# Results for crystals of space group Cm: formation energy and band gap

Using GPAW with r2SCAN, I calculated the formation energy and band gap of 12 crystals of space group Cm, as listed below. The mean atomic mass did not need a calculation and simply followed from the chemical formula.

\begin{tabular}{lrrr}
\hline
crystal & formation energy (eV/atom) & mean atomic mass (u) & band gap (eV) \\
\hline
Bi3SbTe5Se & -0.25 & 147 & 0.71 \\
Hf5Se3S & -1.12 & 129 & 0.00 \\
Cd3HgSe2S2 & -0.65 & 95 & 0.79 \\
CaMg2CdTe4 & -1.05 & 89 & 2.30 \\
Hf2Pt2SeS7 & -1.03 & 88 & 0.79 \\
Co3RhRu & 0.10 & 76 & 0.00 \\
Co2NiRhRu & 0.10 & 76 & 0.00 \\
GeSn3C2 & 0.70 & 75 & 0.00 \\
ScAl2InSe6 & -1.10 & 69 & 1.32 \\
Hf2Sn2S5O3 & -1.57 & 67 & 0.83 \\
LuScTa2O8 & -3.44 & 59 & 4.16 \\
KPH2SeO3 & -1.55 & 25 & 4.54 \\
\hline
\end{tabular}

Hf2Sn2S5O3 and KPH2SeO3 had nearly the same formation energy (-1.57 eV/atom and -1.55 eV/atom) but clearly different band gap: 0.83 eV against 4.54 eV. Crystals with a higher formation energy mostly had a smaller band gap. This did not hold for Cd3HgSe2S2 compared with Hf5Se3S. With a higher formation energy of -0.65 eV/atom against -1.12 eV/atom, Cd3HgSe2S2 still had a larger band gap, 0.79 eV against 0.00 eV. The 3 crystals that contain oxygen had a mean band gap of 3.18 eV, against 0.66 eV for the rest.

Whether all of these crystals can be made was not something the calculations could show, and a few exist only on paper.